### Point defects in crystals that contain indium, with calculated maximum gap near the Fermi level and defect formation energy

Using GPAW 26.7.0 and PBEsol, the maximum gap near the Fermi level and defect formation energy were calculated for 12 point defects in crystals that contain indium. The results are tabulated below.

| crystal | crystal structure | defect | max. gap near the Fermi level (eV) | defect formation energy (eV) |
|---|---|---|---|---|
| AlInCdO4 | Cm | In vacancy, −1.6% biaxial strain in the (11-20) plane, cell of 27 atoms | 1.26 | 8.59 |
| MgAlInO4 | R3m | O vacancy (next to 3 Al), cell of 27 atoms | 1.13 | 6.15 |
| YScInN3 | P3m1 | In-on-Y antisite, cell of 24 atoms | 1.22 | 3.97 |
| Al5In2As7 | I-4m2 | Al-on-As antisite (site 4 of 4), cell of 28 atoms | 0.31 | 3.52 |
| ScInN2 | R-3m | N vacancy, cell of 27 atoms | 1.48 | 2.90 |
| ScIn2Cu3O6 | C2/m | In interstitial, cell of 37 atoms | 0.88 | 2.48 |
| Al2GaInSe6 | R3 | Se vacancy (site 1 of 2), cell of 29 atoms | 0.62 | 2.13 |
| GaInTeSe | – | In vacancy, sheet, cell of 35 atoms | 0.27 | 2.03 |
| InCuGeSe4 | I-4 | Cu-on-In antisite, cell of 35 atoms | 0.60 | 1.63 |
| GaIn2SbAs2 | P3m1 | In vacancy (site 4 of 4), cell of 35 atoms | 0.24 | 1.50 |
| GaIn3S6 | R3 | In interstitial, cell of 31 atoms | 0.27 | 1.29 |
| AlIn4AsP4 | R3m | Al-on-In antisite (site 3 of 4), cell of 30 atoms | 0.56 | -0.58 |

A larger maximum gap near the Fermi level usually goes with a higher defect formation energy in this table. One departure concerns the N vacancy in ScInN2 and the O vacancy in MgAlInO4. The maximum gap near the Fermi level is 1.48 eV for the N vacancy in ScInN2 and 1.13 eV for the O vacancy in MgAlInO4, while the defect formation energy is 2.90 eV and 6.15 eV respectively, so the defect formation energy of the N vacancy in ScInN2 is lower despite the larger maximum gap near the Fermi level. Among the crystals listed, the N vacancy in ScInN2 has the largest maximum gap near the Fermi level, at 1.48 eV, while the In vacancy in GaIn2SbAs2 has the smallest, at 0.24 eV. Averaged over the 3 crystals that contain scandium, the maximum gap near the Fermi level is 1.19 eV. The remaining crystals average 0.58 eV. The defects are neutral, and their energies refer to atoms exchanged with the pure elements.